The table covers 11 crystals that contain silver. Its columns give the Debye temperature, shear modulus and bulk modulus. Every value comes from a calculation with PBEsol in GPAW.

```
crystal                    elastic Debye temperature (K)  shear modulus (GPa)  bulk modulus (GPa)
MgAgF3 (cubic perovskite)                          399.1                39.43                  88
Ga4Ag2As2SeS3 (C2)                                 264.6                25.29                  72
K4AgAuAs2 (C2/m)                                   177.5                11.84                  24
KAgCl2 (P-3m1)                                     152.5                 6.36                  34
LiAg7 (Fm-3m)                                      255.9                36.47                 104
Ga2CuAgSe4 (I-4)                                   240.3                23.60                  66
GaInAg2Te4 (I-4)                                   175.3                16.48                  48
CoAg (P4/nmm)                                      325.6                55.03                 150
Ag2PbS2 (P-3m1)                                    204.6                21.74                  71
CsAg3Cl4 (Pm-3m)                                   156.8                 9.16                  34
CuAgSn (I4/mmm)                                    189.6                19.46                  90
```

Crystals with a higher Debye temperature mostly have a higher shear modulus as well. MgAgF3 is an exception. Its Debye temperature is higher than that of CoAg, 399.1 K against 325.6 K. Yet its shear modulus is lower, 39.43 GPa against 55.03 GPa. Not every crystal here is known to be makeable. Some exist only on paper. Calculations like these cannot settle that.